### Band gap and effective hole mass for a set of crystals with the half-Heusler structure

In this table, 12 crystals with the half-Heusler structure appear with their band gap and effective hole mass. None of the numbers were measured. All were calculated with PBEsol in FLEUR MaX-R8.1.

| crystal | band gap (eV) | hole mass (mₑ) |
|---|---|---|
| HfNiSi | 0.741 | 0.72 |
| HfPdSn | 0.409 | 0.51 |
| NbFeBi | 0.596 | 0.94 |
| TaFeSb | 0.854 | 0.92 |
| ZrPdGe | 0.685 | 0.52 |
| TiCoP | 1.401 | 1.37 |
| HfPdGe | 0.600 | 0.45 |
| VCoSi | 0.544 | 0.68 |
| TiPdGe | 0.702 | 0.83 |
| ZrPdSn | 0.500 | 0.58 |
| TiPdSn | 0.499 | 0.92 |
| LiCuS | 0.933 | 0.44 |

At the top end of the effective hole mass range stands TiCoP with 1.37 mₑ. The bottom end is LiCuS with 0.44 mₑ. Between band gap and effective hole mass there is no evident trend across the listed crystals. Band gaps calculated with PBEsol are usually smaller than measured ones.